## Table of density of states near the Fermi level, lattice parameter a and formation energy for crystals of space group R-3m that contain nitrogen

For 9 crystals of space group R-3m that contain nitrogen, the density of states near the Fermi level, lattice parameter a and formation energy were calculated with r2SCAN, using VASP, and the results are collected in the following table.

```
crystal    DOS within 0.2 eV of the Fermi level (states/eV per atom)  a (Å)  formation energy (eV/atom)
Ti3Nb2N5                                                        0.39  3.032                     -1.6515
Hf2Cr3CN4                                                       0.19  3.104                     -1.0700
ZrVN2                                                           0.49  3.120                     -1.5187
ZrTiN2                                                          0.39  3.132                     -1.9352
Nb5CN4                                                          0.40  3.136                     -1.0794
Hf5C4N                                                          0.14  3.265                     -1.3884
Zr2Hf2C3N                                                       0.14  3.287                     -1.3840
CdSiN2                                                          0.16  3.594                      0.3228
Pb2BrN                                                          0.09  3.805                     -0.1083
```

As the lattice parameter a increases, the density of states near the Fermi level mostly decreases. Not every pair follows this pattern. For Nb5CN4 the lattice parameter a is 3.136 Å and for Hf2Cr3CN4 it is 3.104 Å, so Nb5CN4 has the larger lattice parameter a, yet the density of states near the Fermi level of Nb5CN4, 0.40 states/eV per atom, is higher than the 0.19 states/eV per atom of Hf2Cr3CN4. With lattice parameter a values of 3.104 Å and 3.132 Å, Hf2Cr3CN4 and ZrTiN2 are close in this respect. Their densities of states near the Fermi level, 0.19 states/eV per atom and 0.39 states/eV per atom, are not.